For 14 crystals of space group I4/mmm, the volumes per atom below were calculated with RPBE in VASP. Only the mean atomic mass is taken from the formula. The calculations do not supply it.

```
crystal,volume per atom (Å³),mean atomic mass (u)
Cu3O2,12.74,44.53
CaPd2Ge2,19.93,79.64
In,28.75,114.82
Sb,28.14,121.76
WSi2,13.82,80.00
TiH2,7.35,16.63
Sc,25.76,44.96
Rb,95.35,85.47
SrCu2As2,20.25,72.91
SrPd2As2,21.04,90.06
H,15.78,1.01
BBr2,27.26,56.87
SiO2,18.04,20.03
BaO2,18.28,56.44
```

Where the volume per atom is larger, the mean atomic mass tends to be higher as well. Compare Sc and WSi2: Sc has the larger volume per atom (25.76 Å³, 13.82 Å³), but the lower mean atomic mass (44.96 u, 80.00 u).